For 8 crystals of three elements, the Grüneisen parameter, longitudinal speed of sound, linear thermal expansion coefficient at 300 K and mean nearest-neighbour distance listed here come from calculations with PET-OMAD-S, carried out in UPET 0.3.1.

```
crystal	structure	Grüneisen parameter at 300 K	longitudinal speed of sound (km/s)	linear thermal expansion at 300 K (×10⁻⁶/K)	mean nearest-neighbour distance (Å)
MgScB4	Pmmm	1.37	10.671	7.8	2.015
HfTi3N4	Pm-3m	2.02	7.559	8.6	2.147
Ti3InN	Pm-3m	1.61	5.739	9.1	2.246
Co3NiSi4	R3	1.87	7.370	9.4	2.302
LuPdSb	half-Heusler	2.09	3.800	13.2	2.791
CaAuAs	half-Heusler	2.84	3.414	24.5	2.808
TiSnS4	I-4	0.58	2.785	25.4	2.288
Li9BiSb2	Immm	1.66	3.824	37.4	2.817
```

As a rule, crystals with a larger linear thermal expansion coefficient at 300 K here also have a larger mean nearest-neighbour distance, though the pattern is not without exceptions. The comparison between TiSnS4 and LuPdSb breaks the pattern. The linear thermal expansion coefficient at 300 K is 25.4 ×10⁻⁶/K for TiSnS4 and 13.2 ×10⁻⁶/K for LuPdSb, but the mean nearest-neighbour distance of TiSnS4, 2.288 Å, is smaller than the 2.791 Å found for LuPdSb. At one end of the range stands Li9BiSb2, whose mean nearest-neighbour distance of 2.817 Å is the largest here. At the other end is MgScB4, with 2.015 Å.